This table contains calculated values of minimum direct gap, volume per atom, formation energy and effective hole mass for 10 crystals of four elements. The calculations used PBEsol and were carried out in SIESTA.

```
crystal     structure  minimum direct gap (eV)  volume per atom (Å³)  formation energy (eV/atom)  hole mass (mₑ)
Sr2ScNbO6      P4/mmm                    0.766                  13.2                       −3.31            1.46
ScTaSi2O8       I-4m2                    3.875                  10.3                       −3.06            2.30
Li2MgTa2O7     I4/mmm                    2.645                  11.5                       −2.70            1.81
HfPbSO2        P4/mmm                    1.377                  17.2                       −2.11            0.28
YSc3InN5           Cm                    1.281                  12.2                       −1.77            0.52
Rb2AgSbBr6      Fm-3m                    1.875                  33.9                       −1.28            0.31
Rb2IBrO6           Cm                    1.896                  17.1                       −1.00            0.53
CaZnCdSe3        P3m1                    1.110                  27.7                       −0.90            0.52
Li2Cu2TeSe       P4mm                    0.881                  16.9                       −0.57            0.36
AlIn6As2P5        R3m                    0.400                  25.9                       −0.23            0.11
```

Formation energy ranges from −3.31 eV/atom for Sr2ScNbO6 to −0.23 eV/atom for AlIn6As2P5. A larger effective hole mass is mostly accompanied by a lower formation energy. CaZnCdSe3 and HfPbSO2 deviate from this tendency. CaZnCdSe3 has the larger effective hole mass of the two (0.52 mₑ against 0.28 mₑ), yet its formation energy is higher than that of HfPbSO2 (−0.90 eV/atom against −2.11 eV/atom). Of the crystals in the table, 5 contain oxygen. Their mean formation energy is −2.44 eV/atom, compared with −0.95 eV/atom for the others.